### Data set on crystals of space group P-6m2 that contain nitrogen: Debye temperature, lattice parameter a, Young's modulus and maximum zone-centre phonon frequency without LO shift

For 6 crystals of space group P-6m2 that contain nitrogen, the Debye temperature, lattice parameter a, Young's modulus and maximum zone-centre phonon frequency without LO shift were computed with MACE-MPA-0 using MACE, and the results are collected in the following table.

```
crystal	elastic Debye temperature (K)	a (Å)	Young's modulus (GPa)	max. phonon at Γ, no LO shift (cm⁻¹)
VCrMo2N4	764.4	2.78	474	561.6
Nb4WC2N3	612.0	2.95	414	603.0
NbCrMo2N4	714.4	2.84	457	583.4
Zr5Hf3N8	567.0	3.19	368	605.5
RuMo3N4	600.1	2.84	369	587.5
TaCrMo2N4	614.9	2.86	415	553.2
```

Of the crystals listed, VCrMo2N4 has the highest Young's modulus, 474 GPa, and Zr5Hf3N8 has the lowest Young's modulus, 368 GPa. For all crystals listed, the sequence by Debye temperature matches the sequence by Young's modulus entry for entry.

In VCrMo2N4 474 GPa, NbCrMo2N4 457 GPa, TaCrMo2N4 415 GPa, where one element is exchanged for successive members of the same group, the Young's modulus drops from each compound to the next. The 3 crystals that contain chromium have a mean Young's modulus of 449 GPa, against 384 GPa for the rest.